## Volume per atom, density and minimum optical phonon frequency in a set of crystals that contain selenium

Below are volume per atom, density and minimum optical phonon frequency for 6 crystals that contain selenium. They come from calculations with PW91, carried out in VASP 6.6.1.

```
crystal   structure  volume per atom (Å³)  density (g/cm³)  min. optical phonon at Γ (cm⁻¹)
SnPb2Se3      P-3m1                29.181            7.303                             14.4
ScInSe3    P6_3/mmc                27.405            4.807                             21.6
HgCdSe2       P-4m2                30.311            6.450                             28.2
Pb3TeSe2      P-3m1                31.640            7.935                             35.7
MgZnSe2        R-3m                20.175            5.095                             38.5
ZnCdSe2       P-4m2                26.579            5.244                             51.6
```

- Broadly, a higher density comes with a larger volume per atom in this table, although the pattern is not strict.
- The tendency does not hold for SnPb2Se3 and HgCdSe2. Although SnPb2Se3 has the higher density, 7.303 g/cm³ compared with 6.450 g/cm³, its volume per atom of 29.181 Å³ is smaller than the 30.311 Å³ of HgCdSe2.
- Mean atomic mass in u divided by volume per atom in Å³, times 1.6605, gives the density in g/cm³.
- The density is highest for Pb3TeSe2, with 7.935 g/cm³, and lowest for ScInSe3, with 4.807 g/cm³.